Below are 10 crystals that contain titanium. Their maximum atomic spin moment and mean nearest-neighbour distance were computed at the PBE level with VASP 6.6.1.

```
crystal             max. spin moment of an atom (μB)  mean nearest-neighbour distance (Å)
TiMn2B6 (R-3m)                                  1.97                                1.916
TiVO4 (I-4m2)                                   0.98                                1.929
CsTiBr3 (P6_3/mmc)                              1.15                                2.914
TiV2WO8 (Pm)                                    1.55                                1.921
Hf2TiVO8 (Pm)                                   0.94                                1.876
TiCoNiAg (P4mm)                                 0.36                                2.551
Ti4Ga2FeCo5 (Amm2)                              1.77                                2.457
TiCrTe2 (P-3m1)                                 3.50                                2.812
SrCaTiRuO6 (Pmmm)                               0.12                                2.105
HfTiCr2N4 (P2/m)                                2.33                                2.112
```

We look for a trend between the maximum atomic spin moment and the mean nearest-neighbour distance. This table shows none. Look at the column for the mean nearest-neighbour distance. Its largest entry, 2.914 Å, is that of CsTiBr3. Its smallest entry, 1.876 Å, is that of Hf2TiVO8.